The table below lists the band gap, volume per atom, density and lattice parameter c of 13 crystals of space group Cmmm that contain oxygen, as calculated with AM05 in SIESTA 5.4.2.

| crystal | band gap (eV) | volume per atom (Å³) | density (g/cm³) | c (Å) |
|---|---|---|---|---|
| SiGeO4 | 2.54 | 8.8 | 5.2 | 2.809 |
| Mg3ZnO4 | 3.28 | 9.6 | 4.4 | 3.009 |
| NbSiO4 | 0.00 | 9.7 | 5.3 | 2.768 |
| SnSiO4 | 1.60 | 10.1 | 5.8 | 2.987 |
| WGeO4 | 0.00 | 10.5 | 8.5 | 2.842 |
| GeSnO4 | 0.33 | 11.1 | 6.4 | 3.104 |
| VSnO4 | 0.00 | 11.2 | 5.8 | 3.117 |
| ZrGeO4 | 1.12 | 11.3 | 5.6 | 3.081 |
| NbWO4 | 0.00 | 11.3 | 8.3 | 2.765 |
| MnPbO4 | 0.00 | 11.9 | 7.6 | 3.165 |
| ZnCd3O4 | 0.00 | 12.2 | 7.9 | 3.270 |
| Nb2O5 | 1.35 | 13.8 | 4.6 | 3.860 |
| TaBiO4 | 1.88 | 14.3 | 8.8 | 3.229 |

A tendency is apparent: where the lattice parameter c is larger, the volume per atom is usually larger as well. The tendency is not followed by Mg3ZnO4 and NbWO4. Here Mg3ZnO4 has the larger lattice parameter c, 3.009 Å compared with 2.765 Å, while its volume per atom of 9.6 Å³ is smaller than the value of 11.3 Å³ for NbWO4. For the 3 crystals in the table that contain silicon, the mean lattice parameter c amounts to 2.855 Å. The remaining crystals average 3.144 Å.